Data set: shear modulus, longitudinal speed of sound, Debye temperature and formation energy of crystals of three elements

This data set lists the shear modulus, longitudinal speed of sound, Debye temperature and formation energy of 14 crystals of three elements, all calculated with PBEsol in the unnamed plane-wave code.

```
crystal   structure  shear modulus (GPa)  longitudinal speed of sound (km/s)  elastic Debye temperature (K)  formation energy (eV/atom)
ScBiO4          I-4                 4.75                                2.12                         133.04                      -1.648
ZrNb3N4        Pmm2               192.46                                8.36                         724.25                      -1.445
Ti2IrSi2     P4/mbm               124.95                                6.75                         538.02                      -0.965
Ca2AuN         Cmcm                35.29                                4.23                         292.90                      -0.831
Ag2GeO3        Pmmn                26.27                                4.47                         275.59                      -0.791
MgGeSe3         R-3                21.38                                4.24                         246.29                      -0.517
SrGa2Ir3     P6/mmm                79.76                                4.64                         320.48                      -0.454
ZrInNi2    P6_3/mmc                59.12                                5.19                         350.13                      -0.435
SrIn2Ag      P4/mmm                19.84                                3.20                         190.59                      -0.266
GaIn3As4       P3m1                27.57                                4.13                         247.97                      -0.192
K4PbP2         R-3m                 7.67                                3.01                         166.80                      -0.103
Co3Ni2Pt   I4_1/amd               116.17                                5.74                         460.83                      -0.026
NbCu2Pt      P4/mmm                24.35                                4.31                         198.00                       0.000
NbAlC2        P-6m2               136.04                                8.54                         739.48                       0.097
```

Of all entries, NbAlC2 has the highest formation energy, at 0.097 eV/atom, while ScBiO4 has the lowest formation energy, at -1.648 eV/atom. There is no evident connection between the longitudinal speed of sound and the formation energy of the crystals listed here. The longitudinal speed of sound hardly separates Ca2AuN (4.23 km/s) from NbCu2Pt (4.31 km/s), while the formation energy does: -0.831 eV/atom against 0.000 eV/atom.